**Computed band gap and effective electron mass of crystals that contain antimony**

Calculated values of band gap and effective electron mass follow for 8 crystals that contain antimony. Method: RPBE. Program: SIESTA. Structures were not relaxed in these runs. They had been relaxed earlier with PBEsol. Mean atomic mass comes from the chemical formula, not from the calculations.

```json
[
  {"crystal": "Al6Sb3As2P", "structure": "Pm", "band gap (eV)": 0.704, "mean atomic mass (u)": 59.00, "electron mass (mₑ)": 0.2},
  {"crystal": "Li2TaSbO6", "structure": "R3", "band gap (eV)": 3.101, "mean atomic mass (u)": 41.26, "electron mass (mₑ)": 0.7},
  {"crystal": "Al2SbAs", "structure": "Ima2", "band gap (eV)": 0.669, "mean atomic mass (u)": 62.66, "electron mass (mₑ)": 0.1},
  {"crystal": "In5SbP4", "structure": "I-4", "band gap (eV)": 0.651, "mean atomic mass (u)": 81.98, "electron mass (mₑ)": 0.1},
  {"crystal": "Al4Ga4Sb3As5", "structure": "Pm", "band gap (eV)": 0.405, "mean atomic mass (u)": 70.42, "electron mass (mₑ)": 0.1},
  {"crystal": "KAg2SbTe4", "structure": "I-42m", "band gap (eV)": 0.364, "mean atomic mass (u)": 110.87, "electron mass (mₑ)": 0.5},
  {"crystal": "Li2BiSbO6", "structure": "R3", "band gap (eV)": 1.793, "mean atomic mass (u)": 44.06, "electron mass (mₑ)": 0.5},
  {"crystal": "TaV2SbO10", "structure": "P4", "band gap (eV)": 1.494, "mean atomic mass (u)": 40.33, "electron mass (mₑ)": 1.2}
]
```

The band gap of Li2TaSbO6 is the largest in the set (3.101 eV). The band gap of KAg2SbTe4 is the smallest (0.364 eV). The trend is negative. Crystals whose mean atomic mass is higher usually show a smaller band gap. Compare Li2TaSbO6 and TaV2SbO10. Mean atomic mass: 41.26 u and 40.33 u. Band gap: 3.101 eV and 1.494 eV. So Li2TaSbO6 has the higher mean atomic mass but the larger band gap. Grouped by whether they contain oxygen: mean band gap is 2.129 eV for the 3 that do and 0.559 eV for those that do not.

Measured band gaps are usually larger than those calculated with RPBE.